Outward shift of the neighbours, maximum atomic spin moment and maximum shift of a host atom computed for point defects in crystals that contain cobalt

The table lists outward shift of the neighbours, maximum atomic spin moment and maximum shift of a host atom for 8 point defects in crystals that contain cobalt, calculated with PBEsol in VASP 6.6.1.

```
crystal	crystal structure	defect	mean outward shift of neighbours (Å)	max. spin moment of an atom (μB)	max. shift of a host atom (Å)
TiNbCo4	F-43m	Nb vacancy, cell of 23 atoms	-0.05	0.001	0.35
HfCo4Mo	F-43m	Mo-on-Co antisite, cell of 24 atoms	0.02	0.067	0.12
Al2CoIr	P4/mmm	Co vacancy, cell of 31 atoms	-0.05	0.102	0.05
CaCo2As2	I4/mmm	As-on-Co antisite, cell of 25 atoms	0.24	0.631	0.60
HfCo2	cubic Laves	Co-on-Hf antisite, cell of 24 atoms	-0.05	0.973	0.23
AlCoNi	P3m1	Ni vacancy, cell of 26 atoms	-0.02	1.215	0.07
Co2Ir	CdI2 type	Co vacancy, cell of 26 atoms	0.00	1.704	0.04
FeCo3	Cu3Au type	Co vacancy, cell of 31 atoms	-0.03	2.575	0.04
```

The largest maximum atomic spin moment belongs to the Co vacancy in FeCo3, at 2.575 μB. The smallest maximum atomic spin moment belongs to the Nb vacancy in TiNbCo4, at 0.001 μB. Crystals with a larger maximum atomic spin moment mostly have a smaller maximum shift of a host atom. Compared with the Mo-on-Co antisite in HfCo4Mo, the As-on-Co antisite in CaCo2As2 has the larger maximum atomic spin moment (0.631 μB against 0.067 μB), yet its maximum shift of a host atom of 0.60 Å is larger than the 0.12 Å of the Mo-on-Co antisite in HfCo4Mo.